# Single layers: mean nearest-neighbour distance and electron affinity

This table holds calculated mean nearest-neighbour distance and electron affinity for 7 single layers. The method is LAK, the program VASP 6.6.1.

| crystal | mean nearest-neighbour distance (Å) | electron affinity (eV) |
|---|---|---|
| LiIO4 | 1.8148 | 5.58 |
| Sb2Se3 | 2.8771 | 4.78 |
| InS | 2.5511 | 4.45 |
| InSe | 2.6869 | 4.35 |
| PtSe2 | 2.5335 | 4.35 |
| InTe | 2.8873 | 3.95 |
| BiI3 | 3.1439 | 3.90 |

As a rule, where the electron affinity is larger, the mean nearest-neighbour distance is smaller. Compare Sb2Se3 with PtSe2: electron affinity 4.78 eV against 4.35 eV, mean nearest-neighbour distance 2.8771 Å against 2.5335 Å. The electron affinity of Sb2Se3 is larger, and still its mean nearest-neighbour distance is larger.